Here is what I got for 7 point defects in crystals that contain carbon. The table lists their distance to the site's neighbours and substitution energy, all calculated with PET-OMAD-S in UPET.

```
crystal   crystal structure                                                             defect  mean distance to neighbours (Å)  substitution energy (eV)
Si5C                   C2/m                                         As-doped, cell of 36 atoms                             2.09                    -0.338
Si9GeC2                  Cm                                         In-doped, cell of 24 atoms                             2.17                     1.544
WC                  WC type  B-doped, −3% biaxial strain in the (0001) plane, cell of 36 atoms                             2.19                     0.301
Ta3CN2                P-6m2                                         Nb-doped, cell of 24 atoms                             2.22                     0.059
HfTaNbC3               I4mm                                         Mo-doped, cell of 30 atoms                             2.25                     1.572
Hf6C5                  C2/m                                          B-doped, cell of 33 atoms                             2.33                     1.309
GePb2C                  R3m                                          B-doped, cell of 28 atoms                             2.39                    -1.406
```

In this set, the substitution energy and the distance to the site's neighbours don't seem to be connected in any obvious way. The distance to the site's neighbours ranges from 2.09 Å for As-doped Si5C up to 2.39 Å for B-doped GePb2C. Each defect is neutral, and its energy assumes atoms are exchanged with the pure elements.